Maximum atomic spin moment and maximum gap near the Fermi level of point defects in crystals that contain gallium

This table covers 10 point defects in crystals that contain gallium. It gives their maximum atomic spin moment and maximum gap near the Fermi level, calculated with PBE. The program was Quantum ESPRESSO.

<table>
<tr><th>crystal</th><th>crystal structure</th><th>defect</th><th>max. spin moment of an atom (μB)</th><th>max. gap near the Fermi level (eV)</th></tr>
<tr><td>AlGa2N3</td><td>P3m1</td><td>Ga interstitial, cell of 37 atoms</td><td>0.046</td><td>1.05</td></tr>
<tr><td>Ga2CdO4</td><td>spinel</td><td>Cd-on-Ga antisite, cell of 28 atoms</td><td>0.132</td><td>0.98</td></tr>
<tr><td>AlGaS3</td><td>C2/m</td><td>16.7% Ge</td><td>0.140</td><td>0.89</td></tr>
<tr><td>GaInCdO4</td><td>Imma</td><td>Cd-on-In antisite, cell of 28 atoms</td><td>0.147</td><td>0.63</td></tr>
<tr><td>AlGaO3</td><td>C2/m</td><td>25% Mg</td><td>0.162</td><td>3.00</td></tr>
<tr><td>GaAlN2</td><td>P-4m2</td><td>6.25% Si</td><td>0.181</td><td>0.72</td></tr>
<tr><td>Al3GaO6</td><td>R-3</td><td>Ge-doped, cell of 40 atoms</td><td>0.232</td><td>3.05</td></tr>
<tr><td>Al5GaN6</td><td>P31m</td><td>5.56% C</td><td>0.332</td><td>2.81</td></tr>
<tr><td>GaIn3O6</td><td>R3</td><td>In vacancy (site 3 of 3), cell of 39 atoms</td><td>0.460</td><td>0.85</td></tr>
<tr><td>MgGa2O4</td><td>spinel</td><td>Cu-doped, cell of 28 atoms</td><td>0.596</td><td>1.75</td></tr>
</table>

There is no clear link between the maximum atomic spin moment and the maximum gap near the Fermi level in these data. The largest maximum atomic spin moment belongs to Cu-doped MgGa2O4, at 0.596 μB. The smallest maximum atomic spin moment belongs to the Ga interstitial in AlGa2N3, at 0.046 μB.